Density of states near the Fermi level and mean nearest-neighbour distance computed for a set of crystals of space group P4/mmm

The values of density of states near the Fermi level and mean nearest-neighbour distance shown here for 10 crystals of space group P4/mmm were obtained from calculations with HSE12s, run in the unnamed code. The mean atomic mass depends only on the formula of a crystal and is therefore not part of the calculated results.

```
crystal   mean atomic mass (u)  DOS within 0.2 eV of the Fermi level (states/eV per atom)  mean nearest-neighbour distance (Å)
CaYFe2O5                  35.6                                                       0.03                               2.0832
SrYFe2O5                  40.9                                                       0.05                               2.0969
BaYFe2O5                  46.4                                                       0.06                               2.1193
Sr2Ti2O5                  39.0                                                       0.14                               2.1096
Al3NiCu2                  44.5                                                       0.15                               2.5231
Al4GaIr5                 113.9                                                       0.18                               2.5817
Al3NiAg2                  59.2                                                       0.25                               2.6529
Al3NiRh2                  57.6                                                       0.25                               2.5244
Al3NiRu2                  57.0                                                       0.27                               2.5201
Nb3In                     98.4                                                       0.47                               2.8596
```

As a rule, though not without exceptions, the mean nearest-neighbour distance is larger for crystals whose mean atomic mass is higher. The tendency does not hold for SrYFe2O5 and Sr2Ti2O5. Although the mean atomic mass of SrYFe2O5 is higher (40.9 u compared with 39.0 u), its mean nearest-neighbour distance of 2.0969 Å is smaller than the 2.1096 Å of Sr2Ti2O5. Of all the entries, Nb3In reaches the largest mean nearest-neighbour distance and CaYFe2O5 the smallest, with 2.8596 Å and 2.0832 Å respectively.

Not every crystal in this set has necessarily been made, and some exist only on paper. Calculations of this kind cannot settle whether they can be.